## Calculated maximum shift of a host atom and defect formation energy of point defects in crystals that contain zinc

The table lists maximum shift of a host atom and defect formation energy for 10 point defects in crystals that contain zinc, calculated with MACE-MPA-0 in MACE 0.3.16.

| crystal | crystal structure | defect | max. shift of a host atom (Å) | defect formation energy (eV) |
|---|---|---|---|---|
| MgZn3O4 | Pm-3m | Zn vacancy, cell of 31 atoms | 0.1 | 2.8 |
| MgZn2O3 | Cm | Mg vacancy (site 1 of 2), cell of 23 atoms | 0.3 | 7.3 |
| Mg3Zn5Se4S4 | Pm | O interstitial, cell of 33 atoms | 0.7 | -0.9 |
| HfZn2 | cubic Laves | O interstitial, cell of 25 atoms | 0.3 | -3.1 |
| Zn3Ag3Ge2 | Pmm2 | Ag vacancy (site 1 of 2), cell of 31 atoms | 0.1 | 0.2 |
| MgZnCd2Se4 | I-4 | Mg-on-Zn antisite, cell of 32 atoms | 0.1 | -1.1 |
| LiZnN | half-Heusler | N interstitial, cell of 49 atoms | 0.7 | 2.4 |
| Zn2Al5 | C2/m | Al vacancy (next to 10 Al and 2 Zn), cell of 34 atoms | 0.1 | 0.6 |
| Ti2ZnCdO6 | R3 | Zn-on-Cd antisite, cell of 40 atoms | 0.2 | -0.4 |
| CdZnS2 | P-4m2 | Cd-on-Zn antisite, cell of 32 atoms | 0.2 | 0.3 |

Sorting by the defect formation energy gives no clear trend in the maximum shift of a host atom. Crystals that contain oxygen (3 in all) average 3.2 eV in defect formation energy, against -0.2 eV for the remaining ones. Of all entries, the Mg vacancy in MgZn2O3 has the highest defect formation energy, at 7.3 eV, and the O interstitial in HfZn2 the lowest, at -3.1 eV.

All defects are neutral. Their energies refer to atoms exchanged with the pure elements.